## Density, formation energy and mean nearest-neighbour distance computed for a set of crystals of three elements

The table lists 12 crystals of three elements with their density, formation energy and mean nearest-neighbour distance. We calculated these values with SevenNet-l3i5+D3(BJ), using SevenNet.

```json
[
  {"crystal": "LiNO3 (R-3c)", "density (g/cm³)": 2.4, "formation energy (eV/atom)": -1.050, "mean nearest-neighbour distance (Å)": 1.44},
  {"crystal": "Ti2GeO6 (C222)", "density (g/cm³)": 2.6, "formation energy (eV/atom)": -2.493, "mean nearest-neighbour distance (Å)": 1.78},
  {"crystal": "Ti2GeO6 (C2)", "density (g/cm³)": 3.0, "formation energy (eV/atom)": -2.508, "mean nearest-neighbour distance (Å)": 1.78},
  {"crystal": "YAlO3 (Imma)", "density (g/cm³)": 5.3, "formation energy (eV/atom)": -3.402, "mean nearest-neighbour distance (Å)": 1.96},
  {"crystal": "MgZn2O3 (Cm)", "density (g/cm³)": 4.7, "formation energy (eV/atom)": -1.872, "mean nearest-neighbour distance (Å)": 1.98},
  {"crystal": "MgZnF4 (Cmmm)", "density (g/cm³)": 4.0, "formation energy (eV/atom)": -2.978, "mean nearest-neighbour distance (Å)": 2.01},
  {"crystal": "Mg2CdO3 (P2_1/m)", "density (g/cm³)": 5.4, "formation energy (eV/atom)": -2.197, "mean nearest-neighbour distance (Å)": 2.13},
  {"crystal": "Y3AlN4 (R-3m)", "density (g/cm³)": 5.6, "formation energy (eV/atom)": -1.588, "mean nearest-neighbour distance (Å)": 2.33},
  {"crystal": "Zn3In2S6 (P3m1)", "density (g/cm³)": 4.3, "formation energy (eV/atom)": -0.722, "mean nearest-neighbour distance (Å)": 2.38},
  {"crystal": "Mg2Al2Se5 (P-3m1)", "density (g/cm³)": 4.0, "formation energy (eV/atom)": -1.024, "mean nearest-neighbour distance (Å)": 2.46},
  {"crystal": "GaInSe2 (P6_3mc)", "density (g/cm³)": 5.3, "formation energy (eV/atom)": -0.494, "mean nearest-neighbour distance (Å)": 2.56},
  {"crystal": "CaIn2Te4 (I-4)", "density (g/cm³)": 5.4, "formation energy (eV/atom)": -0.587, "mean nearest-neighbour distance (Å)": 2.87}
]
```

CaIn2Te4 has the largest mean nearest-neighbour distance in the table, at 2.87 Å. LiNO3 has the smallest, at 1.44 Å. We observe a positive trend between the formation energy and the mean nearest-neighbour distance. Exceptions may occur. An exception appears for LiNO3 and MgZnF4. Their formation energies are -1.050 eV/atom and -2.978 eV/atom, so the formation energy of LiNO3 is higher. Their mean nearest-neighbour distances are 1.44 Å and 2.01 Å, so the mean nearest-neighbour distance of LiNO3 is smaller.